Heat capacity at 300 K, basal-plane thermal expansion coefficient at 300 K and elastic constant C12 for a set of crystals of space group P6_3/mmc: calculated values

This section reports calculated heat capacity at 300 K, basal-plane thermal expansion coefficient at 300 K and elastic constant C12 for 15 crystals of space group P6_3/mmc. All values were obtained with PET-OMAD-S as implemented in UPET.

```
crystal,isobaric heat capacity at 300 K (J/(K·mol of atoms)),basal-plane thermal expansion coefficient at 300 K (×10⁻⁶/K),C12 (GPa)
LiO,19.1,28.43,61
KLiTe,24.7,27.72,10
Li3N,18.4,25.61,56
SrAgP,24.4,11.43,48
AlCuO2,18.0,10.63,80
GaAuO2,20.2,9.42,97
HfBeSi,19.5,8.92,61
BaAgAs,25.0,8.65,36
BaAuSb,25.0,8.33,44
Sn,24.2,7.67,31
Si,20.2,7.58,58
GaInO3,19.6,7.36,147
NaNbSe2,23.7,7.35,46
KZnSb,25.0,7.04,26
ScInO3,19.8,5.15,165
```

Crystals with a higher elastic constant C12 tend to have a lower heat capacity at 300 K, although the relation is not strict. Not every pair follows the trend, however. GaAuO2 has a higher elastic constant C12 than Li3N, with 97 GPa compared with 56 GPa, but its heat capacity at 300 K of 20.2 J/(K·mol of atoms) is higher than the 18.4 J/(K·mol of atoms) of Li3N. For the 5 crystals that contain oxygen, the elastic constant C12 averages 110 GPa. The corresponding figure for the other crystals is 42 GPa. No crystal in the table exceeds the elastic constant C12 of ScInO3, which is 165 GPa, and none falls below that of KLiTe, which is 10 GPa.